Exercise: density of states near the Fermi level and Fermi velocity for a set of crystals of two elements

The density of states near the Fermi level and Fermi velocity of 9 crystals of two elements appear in the table that follows. They come from calculations with vdW-DF-cx, carried out in VASP. All geometries were taken from earlier relaxations with r2SCAN. The mean atomic mass is simply worked out from the formula, and so stands apart from the calculated values.

<table>
<tr><th>crystal</th><th>structure</th><th>mean atomic mass (u)</th><th>DOS within 0.2 eV of the Fermi level (states/eV per atom)</th><th>mean Fermi velocity (×10⁵ m/s)</th></tr>
<tr><td>Au3Pd</td><td>I4/mmm</td><td>174.33</td><td>0.330</td><td>9.1</td></tr>
<tr><td>PtRu</td><td>WC type</td><td>148.07</td><td>1.410</td><td>3.5</td></tr>
<tr><td>PtRh2</td><td>Immm</td><td>133.63</td><td>1.640</td><td>3.9</td></tr>
<tr><td>AlPt</td><td>CsCl type</td><td>111.03</td><td>0.338</td><td>9.2</td></tr>
<tr><td>InAg3</td><td>Cu3Au type</td><td>109.61</td><td>0.299</td><td>12.4</td></tr>
<tr><td>HfAl</td><td>Cmcm</td><td>102.74</td><td>0.587</td><td>4.6</td></tr>
<tr><td>HfN</td><td>rock salt</td><td>96.25</td><td>0.304</td><td>10.9</td></tr>
<tr><td>InAs</td><td>rock salt</td><td>94.87</td><td>0.582</td><td>8.3</td></tr>
<tr><td>MoB2</td><td>P6/mmm</td><td>39.19</td><td>0.494</td><td>6.4</td></tr>
</table>

The highest Fermi velocity in the table belongs to InAg3, at 12.4 ×10⁵ m/s, and the lowest to PtRu, at 3.5 ×10⁵ m/s. Crystals with a higher density of states near the Fermi level tend, on the whole, to have a lower Fermi velocity. This does not hold for every pair. Although the density of states near the Fermi level of PtRh2 (1.640 states/eV per atom) is higher than that of PtRu (1.410 states/eV per atom), the Fermi velocity of PtRh2 is higher: 3.9 ×10⁵ m/s against 3.5 ×10⁵ m/s.